This report covers 14 point defects in crystals that contain carbon. For each of them I calculated the change in volume per atom, substitution energy and distance to the site's neighbours with r2SCAN in VASP, and the table gives the values.

| crystal | crystal structure | defect | change in volume (%) | substitution energy (eV) | mean distance to neighbours (Å) |
|---|---|---|---|---|---|
| TiTaCN | R3m | S-doped, cell of 28 atoms | 3.786 | 1.6 | 2.4051 |
| VC | rock salt | P-doped, cell of 32 atoms | 3.482 | 1.5 | 2.2815 |
| Y2CS | R-3m | Si-doped, cell of 28 atoms | 3.323 | 0.8 | 2.7368 |
| Si3C | R3m | As-doped, cell of 28 atoms | 2.902 | 1.1 | 2.4177 |
| HfNbC2 | P-6m2 | Si-doped, cell of 36 atoms | 2.898 | 1.9 | 2.4798 |
| CuCSN | P6_3mc | Se-doped, cell of 32 atoms | 2.131 | 3.1 | 1.7064 |
| Mg2C3 | Pnnm | Y-doped, cell of 40 atoms | 1.851 | 0.1 | 2.4211 |
| TiNbAlC | P-6m2 | Cd-doped, cell of 32 atoms | 1.145 | 1.2 | 3.0034 |
| Zr2NbCN2 | Imm2 | O-doped, cell of 30 atoms | 0.198 | -1.6 | 2.3679 |
| Ta2NbC3 | P-3m1 | N-doped, cell of 24 atoms | -0.264 | -1.0 | 2.2844 |
| Si5C | P-6m2 | P-doped, cell of 36 atoms | -0.277 | -0.3 | 2.2669 |
| Y2H2C | P-3m1 | N-doped, cell of 30 atoms | -1.616 | -3.0 | 2.4968 |
| CaC2 | C2/c | N-doped, cell of 24 atoms | -1.966 | -1.3 | 1.1879 |
| CaH2CClO3 | C2/m | Sc-doped, cell of 32 atoms | -3.535 | 0.9 | 2.3015 |

Broadly, a crystal with a larger change in volume per atom also has a higher substitution energy in these results. The trend does not hold for O-doped Zr2NbCN2 and Sc-doped CaH2CClO3. Although the change in volume per atom of O-doped Zr2NbCN2 is larger (0.198 % compared with -3.535 %), its substitution energy of -1.6 eV is lower than the 0.9 eV of Sc-doped CaH2CClO3. Se-doped CuCSN comes out with the highest substitution energy in the table, 3.1 eV, while the lowest substitution energy, -3.0 eV, belongs to N-doped Y2H2C.